## Calculated band gap and ionisation energy for films that contain hafnium

In this experiment 12 films that contain hafnium were calculated with HSE06@PBE in GPAW, and their band gap and ionisation energy are set out below. Structural relaxation preceded these calculations and was done with PBEsol.

| crystal | crystal structure | film | band gap (eV) | ionisation energy (eV) |
|---|---|---|---|---|
| HfC(110) | zinc blende | 14.1 Å | 0.9 | 3.5 |
| Hf3Sn3Te2S10(110) | – | 8 Å, Te at the surface | 1.1 | 6.1 |
| HfSnS4(110) | Imma | 7.7 Å | 1.8 | 6.7 |
| Hf2WO6(010) | – | 8 Å, W at the surface | 2.9 | 6.1 |
| HfWN2O2(010) | Pc | 15.1 Å | 2.9 | 7.2 |
| Zr3Hf3S4O8(001) | – | 8 Å, S at the surface | 3.4 | 7.6 |
| HfGeO4(100) | I-4m2 | 5.7 Å | 4.3 | 7.7 |
| Hf2In2O7(010) | C2/m | 9.0 Å | 4.4 | 8.3 |
| SrHfO3(100) | I4/mcm | 5.7 Å | 5.1 | 6.5 |
| ZrHfO4(010) | Pc | 15.1 Å | 5.3 | 8.2 |
| HfO2(100) | Pca2_1 | 7.8 Å | 5.9 | 8.4 |
| Li2HfF6(10-10) | P-31m | 17.2 Å | 9.7 | 10.6 |

Sorting the table by band gap shows the ionisation energy increasing for the most part. The tendency fails for SrHfO3(100) relative to Zr3Hf3S4O8(001): the band gap is larger for SrHfO3(100) (5.1 eV, as against 3.4 eV), whereas the ionisation energy is lower (6.5 eV, as against 7.6 eV).